The maximum zone-centre phonon frequency without LO shift and transverse speed of sound of 12 crystals of space group Amm2 are shown below. They were computed with MACE at the MACE-MPA-0 level.

| crystal | max. phonon at Γ, no LO shift (cm⁻¹) | transverse speed of sound (km/s) |
|---|---|---|
| KHf2AlO6 | 786.35 | 2.3 |
| Y2Mn2AlSb | 240.08 | 2.5 |
| NiPt5SiGe3 | 349.98 | 2.0 |
| Zn3CuO4 | 498.97 | 2.3 |
| Ca3Ti2SnO9 | 836.34 | 3.1 |
| Al3BSb2As2 | 386.73 | 2.5 |
| Ti4Cr4CN7 | 510.63 | 3.8 |
| Ca8Bi3SbO2 | 324.44 | 2.6 |
| TaReW | 187.87 | 2.7 |
| Ti3VCN3 | 636.94 | 5.6 |
| YbZrSi2 | 352.97 | 3.0 |
| TaNbMo2P4 | 261.98 | 3.9 |

The transverse speed of sound does not follow the maximum zone-centre phonon frequency without LO shift in any clear way here.